## Results for crystals of space group R3m: effective hole mass, density and formation energy

This section reports calculated effective hole mass, density and formation energy for 15 crystals of space group R3m. All values were obtained with r2SCAN as implemented in VASP.

```
crystal,hole mass (mₑ),density (g/cm³),formation energy (eV/atom)
Cs2ZrI3Br3,0.82,4.290,-1.8364
Cd5SeS4,0.40,4.891,-0.7821
AlIn4P5,0.22,4.324,-0.4239
TiSnPb2O6,0.77,8.586,-2.0873
CuSiBiS,0.16,5.965,-0.0932
BaSbH,0.27,4.674,-0.7495
Tl3BiSe3,0.44,7.875,-0.4298
AlIn4N5,0.14,6.338,-0.3446
Sc4Al3N7,0.46,4.221,-1.8170
AlIn4As5,0.08,5.233,-0.4204
Cs2HfI3Br3,0.82,4.702,-1.8321
MgZnS2,0.51,3.035,-1.3014
Mg2Zn5O7,0.81,4.878,-2.0082
HfSnCO,0.47,7.933,-1.2935
Cd5Te4Se,0.22,5.634,-0.5897
```

The effective hole mass does not follow a monotonic course in the series AlIn4N5 0.14 mₑ, AlIn4P5 0.22 mₑ, AlIn4As5 0.08 mₑ, even though only one element varies, down a group of the periodic table. As a rule, the crystals whose effective hole mass is larger are those whose formation energy is lower. The tendency is not without exceptions. The tendency does not hold for Cs2HfI3Br3 and TiSnPb2O6: with 0.82 mₑ the effective hole mass of Cs2HfI3Br3 is larger than the 0.77 mₑ of TiSnPb2O6, while the formation energy of Cs2HfI3Br3, −1.8321 eV/atom, is higher than that of TiSnPb2O6, −2.0873 eV/atom. Another exception is found for CuSiBiS and AlIn4As5. Although CuSiBiS has the larger effective hole mass, at 0.16 mₑ against 0.08 mₑ, its formation energy of −0.0932 eV/atom is higher than the −0.4204 eV/atom obtained for AlIn4As5. The 3 crystals that contain indium have a mean effective hole mass of 0.15 mₑ, compared with 0.51 mₑ for the remaining ones.